## On the refractive index and band gap of crystals that contain zinc

The following table holds calculated refractive index and band gap for 18 crystals that contain zinc. The calculations used r2SCAN and were run in the unnamed code.

```
crystal                    long-wavelength refractive index  band gap (eV)
RbZnF3 (cubic perovskite)                               1.5          4.658
CsZnF3 (cubic perovskite)                               1.6          4.615
ZnCd2C3N6 (C2/m)                                        2.1          2.731
Li2ZnSiS4 (Pmn2_1)                                      2.1          3.407
Zn2CdC3N6 (C2/m)                                        2.1          2.636
Mg3ZnSe2S2 (C2)                                         2.1          3.235
Ba2ZnWO6 (Fm-3m)                                        2.1          3.428
MgZn4S5 (Imm2)                                          2.2          2.900
ZnBe3SeS3 (R3m)                                         2.3          2.018
Mg3ZnTe4 (P-43m)                                        2.4          2.419
Zn8Se3S5 (P3m1)                                         2.4          2.037
ZnBeSe2 (P-4m2)                                         2.4          3.016
Zn2CdSe2S (P3m1)                                        2.5          1.681
ZnAlGaSe4 (I-4)                                         2.5          2.545
Mg2ZnHgTe2S2 (Fmm2)                                     2.5          1.352
Mg2ZnHgTe4 (I-42m)                                      2.7          1.457
Zn2Si2AsP3 (C2)                                         3.1          1.492
Zn2Si2As3P (C2)                                         3.3          1.427
```

A larger band gap is, for the most part, accompanied by a lower refractive index. Compare ZnBeSe2 and Zn2CdC3N6: the first has the larger band gap, 3.016 eV against 2.636 eV, but its refractive index is higher, 2.4 against 2.1. ZnAlGaSe4 and ZnBe3SeS3 form a second exception: ZnAlGaSe4 has the larger band gap (2.545 eV against 2.018 eV), yet its refractive index is higher (2.5 against 2.3). No crystal here exceeds RbZnF3 in band gap, and none falls below Mg2ZnHgTe2S2. The 3 crystals that contain tellurium have a mean band gap of 1.743 eV, the others one of 2.788 eV.

Whether every one of these crystals can actually be made is not settled by such calculations. Some are known only on paper.